Mean nearest-neighbour distance and density of states near the Fermi level of crystals of three elements

Below you will find 8 crystals of three elements, together with their mean nearest-neighbour distance and density of states near the Fermi level. These numbers were calculated using SIESTA 5.4.2 and PBEsol.

```
crystal                mean nearest-neighbour distance (Å)  DOS within 0.2 eV of the Fermi level (states/eV per atom)
LiMgSn (half-Heusler)                                2.776                                                       0.43
TiTaC (P-3m1)                                        2.147                                                       0.87
Ti2NbAl6 (C222)                                      2.715                                                       1.10
Mg2Ni3B (R-3m)                                       2.314                                                       0.47
LiAg5Pb2 (Pm)                                        2.894                                                       0.27
LiIn2Ru (Heusler)                                    2.797                                                       0.50
NiCu4Ag (Cm)                                         2.512                                                       0.41
Ga3BSb4 (R3m)                                        2.516                                                       0.04
```

In this table, the mean nearest-neighbour distance and the density of states near the Fermi level show no clear relation to each other. Of the crystals in the table, LiAg5Pb2 has the largest mean nearest-neighbour distance, at 2.894 Å, and TiTaC has the smallest, at 2.147 Å.